# Electron affinity, ionisation energy and minimum direct gap across films with (11-20) faces

The table below covers 10 films with (11-20) faces. The electron affinity, ionisation energy and minimum direct gap in it were calculated with PBE, using VASP 6.6.1. One thing to keep in mind: the structures were relaxed beforehand with a different method, PBEsol.

| crystal | crystal structure | film | electron affinity (eV) | ionisation energy (eV) | minimum direct gap (eV) |
|---|---|---|---|---|---|
| La2O3(11-20) | P-3m1 | 7.8 Å | 1.2 | 3.9 | 2.788 |
| AlTlAsP(11-20) | P3m1 | 8.2 Å | 4.1 | 5.3 | 1.204 |
| SnPbSeS(11-20) | R3m | 6.3 Å | 3.9 | 4.2 | 0.660 |
| AgBiS2(11-20) | R-3m | 4.0 Å | 3.3 | 4.7 | 1.424 |
| Al2O3(11-20) | R-3c | 7.2 Å | 3.7 | 6.9 | 3.247 |
| AlInSe3(11-20) | R3c | 13.3 Å | 5.0 | 5.9 | 0.892 |
| CdS(11-20) | NiAs type | 11.5 Å | 4.9 | 6.2 | 1.304 |
| AlInSbAs(11-20) | R3m | 8.7 Å | 4.0 | 4.9 | 1.020 |
| LiNbO3(11-20) | R3c | 5.1 Å | 2.8 | 6.3 | 3.554 |
| Si2Ge3Sn(11-20) | P3m1 | 4.1 Å, H-capped | 2.9 | 5.0 | 2.046 |

A crystal with a larger minimum direct gap here usually has a smaller electron affinity, though it isn't a strict rule. Against the trend, CdS(11-20) has a larger minimum direct gap than SnPbSeS(11-20), 1.304 eV against 0.660 eV, and an electron affinity that is larger, 4.9 eV against 3.9 eV. Averaged over the 3 crystals that contain oxygen, the minimum direct gap is 3.196 eV, while the others come to 1.221 eV.